Calculations with r2SCAN in the unnamed code yield the phonon-limited resistivity at 300 K, product of resistivity and mean free path and density of states near the Fermi level for 6 crystals of space group Pmmm. These values make up the table.

```
crystal  resistivity from phonons at 300 K (μΩ cm)  resistivity × mean free path (×10⁻¹⁶ Ω m²)  DOS within 0.2 eV of the Fermi level (states/eV per atom)
IrRuWMo                                         11                                       5.962                                                      0.730
PtIrWMo                                         14                                       9.562                                                      0.546
TiAl3                                           20                                      15.132                                                      0.483
RhIrWMo                                          8                                       8.112                                                      0.459
Al5Cu                                            4                                       6.438                                                      0.332
Al3Ag                                            6                                       7.553                                                      0.308
```

Of all crystals in the table, IrRuWMo has the highest density of states near the Fermi level, at 0.730 states/eV per atom. The lowest density of states near the Fermi level belongs to Al3Ag, at 0.308 states/eV per atom. Where the phonon-limited resistivity at 300 K is higher, the density of states near the Fermi level is usually higher too. One exception is TiAl3. Its phonon-limited resistivity at 300 K of 20 μΩ cm exceeds the 11 μΩ cm of IrRuWMo, but its density of states near the Fermi level (0.483 states/eV per atom) is lower than that of IrRuWMo (0.730 states/eV per atom).